Computed values of elastic constant C13, transverse speed of sound and elastic constant C44 for crystals that contain mercury

I used UPET with PET-OMAD-S to calculate the elastic constant C13, transverse speed of sound and elastic constant C44 for 8 crystals that contain mercury. The table gives the values I obtained.

\begin{tabular}{lrrrr}
\hline
crystal & structure & C13 (GPa) & transverse speed of sound (km/s) & C44 (GPa) \\
\hline
Hg2TeS & P3m1 & 33.7 & 1.02 & 5.0 \\
Ba2Hg & I4/mmm & 8.9 & 1.42 & 15.1 \\
CdHg2S3 & I-4m2 & 54.1 & 1.50 & 23.8 \\
MgHgTeSe & R3m & 28.1 & 1.34 & 9.2 \\
Hg5Te2Se2S & R3m & 32.3 & 1.25 & 10.8 \\
Zn2Hg2SeS3 & P3m1 & 45.3 & 1.81 & 19.5 \\
CdHg5Te3S3 & P3m1 & 32.9 & 1.34 & 11.3 \\
Cd2Hg3Se2S3 & R3m & 40.0 & 1.44 & 11.3 \\
\hline
\end{tabular}

- Of all the crystals in the table, Zn2Hg2SeS3 has the highest transverse speed of sound (1.81 km/s) and Hg2TeS the lowest (1.02 km/s).
- Crystals with a higher elastic constant C44 mostly have a higher transverse speed of sound as well, though this is a tendency and not a strict rule.
- For Ba2Hg and Cd2Hg3Se2S3, the relation is reversed. The elastic constant C44 of Ba2Hg is higher (15.1 GPa against 11.3 GPa), but its transverse speed of sound is lower (1.42 km/s against 1.44 km/s).
- For the 4 crystals that contain tellurium, I got a mean transverse speed of sound of 1.24 km/s, compared with 1.54 km/s for all other crystals in the table.